The table lists the maximum gap near the Fermi level and change in volume per atom of 9 point defects in crystals that contain yttrium, calculated with PBE in the unnamed code.

```
crystal    crystal structure                      defect  max. gap near the Fermi level (eV)  change in volume (%)
Cs2YAgF6               Fm-3m  Au-doped, cell of 40 atoms                                1.95                 0.588
LaYGeO5                   Pc  As-doped, cell of 32 atoms                                1.70                 5.381
YTaO4                   P2/c                     3.12% N                                2.73                 0.445
Y2ScInN4               I-4m2  Ti-doped, cell of 32 atoms                                0.85                -1.639
YSc4InN6                  C2   O-doped, cell of 36 atoms                                0.84                -0.183
LaYAl2O6                Imm2  Si-doped, cell of 40 atoms                                4.12                -0.892
EuY2Se4                I-42d  Cd-doped, cell of 28 atoms                                0.58                 0.643
Ba2YInTe5             Cmc2_1  Se-doped, cell of 36 atoms                                0.77                -0.939
Y2Sc2InN5               C2/m   O-doped, cell of 30 atoms                                0.84                -0.227
```

The largest maximum gap near the Fermi level belongs to Si-doped LaYAl2O6 with 4.12 eV, the smallest maximum gap near the Fermi level to Cd-doped EuY2Se4 with 0.58 eV. Across these crystals, the change in volume per atom varies without a clear dependence on the maximum gap near the Fermi level. Splitting the table by whether the crystals contain oxygen gives a mean maximum gap near the Fermi level of 2.85 eV for those 3 and 0.97 eV for the others.